Point defects in crystals that contain silicon: maximum shift of a host atom and outward shift of the neighbours

Here are 9 point defects in crystals that contain silicon together with their maximum shift of a host atom and outward shift of the neighbours. These values are calculated, not measured: the method is GFN1-xTB, and the program is tblite.

| crystal | crystal structure | defect | max. shift of a host atom (Å) | mean outward shift of neighbours (Å) |
|---|---|---|---|---|
| Si3Ge4Sn | Pmm2 | Sn-on-Ge antisite (next to 4 Si), cell of 32 atoms | 0.16 | 0.152 |
| Si3Ge5Sn2 | Imm2 | Ge-on-Si antisite (site 1 of 2), cell of 30 atoms | 0.03 | 0.029 |
| Si4SnC5 | P3m1 | Si-on-Sn antisite, cell of 40 atoms | 0.24 | -0.191 |
| Si3Sn | Pmma | Sn vacancy, cell of 31 atoms | 0.68 | -0.643 |
| Si6SnC | R3m | Sn vacancy, cell of 31 atoms | 0.51 | -0.310 |
| Si3Ge5 | P3m1 | Si vacancy (site 1 of 3), cell of 31 atoms | 0.19 | -0.117 |
| SiGe3 | C2/m | Si-on-Ge antisite (next to 4 Ge), +1% biaxial strain in the (11-20) plane, cell of 32 atoms | 0.03 | -0.028 |
| SiGe | Pm | Si-on-Ge antisite (site 1 of 4), cell of 32 atoms | 0.05 | -0.044 |
| Si2GeSn3 | P3m1 | Ge-on-Sn antisite (next to 3 Si and 1 Sn), cell of 24 atoms | 0.14 | -0.133 |

- Among the crystals, 6 contain germanium. Their maximum shift of a host atom averages 0.10 Å, and that of the other crystals averages 0.48 Å.
- Here the two properties run against each other: where the maximum shift of a host atom is larger, the outward shift of the neighbours is usually smaller.
- An exception appears with the Sn-on-Ge antisite in Si3Ge4Sn and the Si-on-Ge antisite in SiGe3. Although the Sn-on-Ge antisite in Si3Ge4Sn has the larger maximum shift of a host atom (0.16 Å against 0.03 Å), its outward shift of the neighbours of 0.152 Å is larger than the -0.028 Å of the Si-on-Ge antisite in SiGe3.